We calculate the work function and density of states near the Fermi level of 12 films with (11-20) faces with PBE, running the unnamed code, and collect the results in this table.

```
crystal,crystal structure,film,work function (eV),DOS within 0.2 eV of the Fermi level (states/eV per atom)
CoNi2PtSi6Ge2(11-20),–,"8 Å, Pt at the surface",4.673,0.20
LiSiGe(11-20),R3m,5.8 Å,4.004,0.27
CuAu(11-20),WC type,5.7 Å,4.894,0.37
TaN(11-20),–,"10 Å, Ta at the surface",4.430,0.44
CoPtSi4(11-20),R-3m,5.9 Å,4.871,0.48
Zr2SnC(11-20),P6_3/mmc,8.4 Å,3.483,0.51
Al4CoAg(11-20),R-3m,8.3 Å,4.403,0.53
HfVWC3(11-20),P3m1,4.7 Å,4.055,0.55
AuPdSn2(11-20),P-3m1,8.5 Å,4.409,0.64
HfAl(11-20),WC type,9.2 Å,3.227,0.74
HfVN2(11-20),P-6m2,4.5 Å,3.545,0.83
MgZr3Hf2(11-20),–,"10 Å, Mg at the surface",3.282,1.09
```

The density of states near the Fermi level and the work function tend to move in opposite directions: a higher density of states near the Fermi level usually comes with a smaller work function. The tendency does not hold for CoPtSi4(11-20) and LiSiGe(11-20). Although CoPtSi4(11-20) has a higher density of states near the Fermi level (0.48 states/eV per atom, against 0.27 states/eV per atom for LiSiGe(11-20)), its work function of 4.871 eV is larger than the 4.004 eV of LiSiGe(11-20).

The work function ranges from 3.227 eV for HfAl(11-20) to 4.894 eV for CuAu(11-20). The mean work function is 3.527 eV among the 4 crystals that contain hafnium and 4.396 eV among the others.